# A comparison of density and refractive index among crystals that contain gallium

The table below lists the density and refractive index of 6 crystals that contain gallium, calculated with PBE in the unnamed code.

```
crystal          density (g/cm³)  long-wavelength refractive index
Sc3GaIn2N6 (R3)              5.0                              2.63
ZnAlGaSe4 (I-4)              4.5                              2.63
Sc3Al2GaN6 (R3)              3.7                              2.47
NaGaF4 (I-4m2)               3.3                              1.42
YGa2N3 (P3m1)                5.4                              2.69
GaAlN2 (Cm)                  4.6                              2.28
```

The density ranges from 3.3 g/cm³ for NaGaF4 to 5.4 g/cm³ for YGa2N3. There is a general trend for the refractive index and the density to rise together, although it does not hold for every crystal. ZnAlGaSe4 goes against the trend when set beside GaAlN2. Its refractive index is higher, 2.63 against 2.28, while its density is lower, 4.5 g/cm³ against 4.6 g/cm³.

The densities here are likely slightly too low, because PBE usually gives volumes slightly larger than measured.